## The band gap and volume per atom of crystals that contain lead

The table summarizes PBE+D3(BJ) results from the unnamed code for the band gap and volume per atom of 14 crystals that contain lead.

```
crystal        structure  band gap (eV)  volume per atom (Å³)
PbO2              rutile           0.05                 14.50
PbTe           CsCl type           0.00                 30.44
PbO2                R-3m           0.00                 13.84
PbI2        2H-MoS2 type           1.99                 41.42
PbO                 Pbcm           2.05                 19.54
PbS                 C2/m           0.28                 26.12
PbS               P4/nmm           0.92                 27.10
PbF2            fluorite           4.43                 17.66
PbI2           CdI2 type           2.19                 41.84
PbTe           rock salt           0.74                 33.87
PbO                 Pmmn           1.25                 20.31
PbS            rock salt           0.37                 26.13
PbO2           CdI2 type           0.31                 15.02
Cs2Mo2PbO8          R-3m           3.55                 19.38
```

Knowing the band gap of a crystal here tells us little about its volume per atom.